**Minimum direct gap and ionisation energy for a set of films that contain yttrium**

The table lists the minimum direct gap and ionisation energy of 10 films that contain yttrium, calculated with r2SCAN in VASP 6.6.1.

```
crystal	crystal structure	film	minimum direct gap (eV)	ionisation energy (eV)
Y4ScAs5(100)	I4/m	9.0 Å	0.592	4.149
YScN2(010)	C2/m	9.9 Å	1.137	3.230
YSc2In3N6(100)	C2/m	20.9 Å	2.212	4.417
NaYS2(11-20)	R-3m	9.8 Å	2.249	4.911
LuYO3(11-20)	P3m1	3.6 Å	3.430	4.866
PaYO4(110)	I4_1/amd	3.8 Å	3.488	5.577
YNbO4(010)	Imm2	13.2 Å	4.223	6.890
YAlO3(11-20)	R-3c	7.9 Å	4.628	6.716
YClO(100)	P4/nmm	9.7 Å	5.257	6.162
YPO4(110)	I4_1/amd	12.2 Å	5.536	7.692
```

- The highest ionisation energy in the table is found for YPO4(110), with 7.692 eV. The lowest ionisation energy is that of YScN2(010), with 3.230 eV.
- In general, the minimum direct gap is larger where the ionisation energy is higher.
- Compared with YClO(100), YNbO4(010) has a higher ionisation energy (6.890 eV against 6.162 eV) and nevertheless a smaller minimum direct gap (4.223 eV against 5.257 eV).
- Averaged over the 3 crystals that contain scandium, the ionisation energy is 3.932 eV, while the other crystals give a mean of 6.116 eV.